Below are bulk modulus and lattice parameter a of 14 crystals of space group R3m that contain sulfur, calculated with PBE+D3(BJ) using VASP 6.6.1.

| crystal | bulk modulus (GPa) | a (Å) |
|---|---|---|
| CdSnS2 | 25.8 | 4.063 |
| In2SeS | 28.6 | 3.960 |
| InS | 29.9 | 3.880 |
| Bi2Sb2Te3S3 | 39.7 | 4.135 |
| Sb2Te2S | 41.5 | 4.144 |
| ScBiTe2S | 44.9 | 4.044 |
| CeZrS2O2 | 50.7 | 3.777 |
| NbSeS | 54.8 | 3.360 |
| NbS2 | 56.5 | 3.300 |
| Mo2TeSeS2 | 60.3 | 3.270 |
| MoSeS | 60.4 | 3.216 |
| WTeS | 60.6 | 3.324 |
| WSeS | 62.5 | 3.220 |
| MoS2 | 62.9 | 3.152 |

- The bulk modulus and the lattice parameter a tend to move in opposite directions: higher bulk modulus, smaller lattice parameter a.
- An exception: Sb2Te2S has a higher bulk modulus than In2SeS (41.5 GPa, 28.6 GPa), and still its lattice parameter a is larger (4.144 Å, 3.960 Å).
- ScBiTe2S and InS also break the trend: ScBiTe2S has the higher bulk modulus (44.9 GPa against 29.9 GPa), yet its lattice parameter a is larger (4.044 Å against 3.880 Å).
- The 3 crystals that contain molybdenum have a mean bulk modulus of 61.2 GPa, the others 45.0 GPa.